# Films that contain magnesium and their electron affinity, ionisation energy and minimum direct gap

This table covers electron affinity, ionisation energy and minimum direct gap for 7 films that contain magnesium. The numbers come from calculations. They were run in SIESTA with PBEsol+D3. A separate method was used for the structures. They were relaxed with PBE first.

| crystal | crystal structure | film | electron affinity (eV) | ionisation energy (eV) | minimum direct gap (eV) |
|---|---|---|---|---|---|
| Mg2ZnCdO4(11-20) | P3m1 | 8.4 Å | 3.942 | 5.4 | 1.473 |
| MgCd4Se5(11-20) | R3m | 4.4 Å | 3.593 | 5.9 | 2.294 |
| MgZn4SeS4(11-20) | R3m | 5.9 Å | 3.132 | 6.0 | 2.906 |
| MgCd2SeS2(11-20) | P3m1 | 8.4 Å | 3.967 | 6.1 | 2.084 |
| Mg2SnO4(100) | Pbam | 5.2 Å | 4.472 | 6.5 | 2.202 |
| MgZnO2(11-20) | R3m | 6.5 Å | 3.489 | 5.6 | 2.098 |
| MgZn3Se2S2(11-20) | P3m1 | 8.0 Å | 3.373 | 5.9 | 2.564 |

Among these crystals, Mg2SnO4(100) has the largest electron affinity. MgZn4SeS4(11-20) has the smallest one. There is an inverse trend here. Where the minimum direct gap is larger, the electron affinity is mostly smaller. Not every pair fits. Mg2SnO4(100) has the larger minimum direct gap, 2.202 eV compared with 1.473 eV for Mg2ZnCdO4(11-20). Its electron affinity, 4.472 eV, is larger than the 3.942 eV of Mg2ZnCdO4(11-20).